Calculated values of densities of states near the Fermi level are reported here for 13 crystals of four elements. They were obtained with FLEUR MaX-R8.1 at the PBEsol level. All calculations used structures that had been relaxed beforehand with PBE+D3(BJ). The mean atomic mass requires no calculation, being determined by the composition of each crystal.

```
crystal     structure  DOS within 0.2 eV of the Fermi level (states/eV per atom)  mean atomic mass (u)
InCuNF            R3m                                                      0.229                 52.84
GaInTeSe2         R3m                                                      0.272                 94.02
ZrTiTe2Se2       P2/m                                                      0.308                 92.04
InAuNF            R3m                                                      0.343                 86.20
VWTe2S2         P-6m2                                                      0.411                 92.35
TaWSe2S2        P-6m2                                                      0.450                 97.81
NbMoSe2S2        P3m1                                                      0.471                 68.49
ReMoSe2S2        P3m1                                                      0.473                 84.04
ReWSeS3          P3m1                                                      0.597                 90.87
ZrMoTeS3         P3m1                                                      0.619                 68.49
NbWTe2S2        P-6m2                                                      0.655                 99.34
GaAgSeS           R3m                                                      0.812                 72.16
TaMoTe2Se2      P-6m2                                                      0.845                115.01
```

The data do not reveal any clear connection between the mean atomic mass and the density of states near the Fermi level. Across the table, the density of states near the Fermi level is highest for TaMoTe2Se2 (0.845 states/eV per atom) and lowest for InCuNF (0.229 states/eV per atom). ZrTiTe2Se2 (92.04 u) and ReWSeS3 (90.87 u) differ little in mean atomic mass. Their densities of states near the Fermi level, 0.308 states/eV per atom and 0.597 states/eV per atom, are however clearly distinct.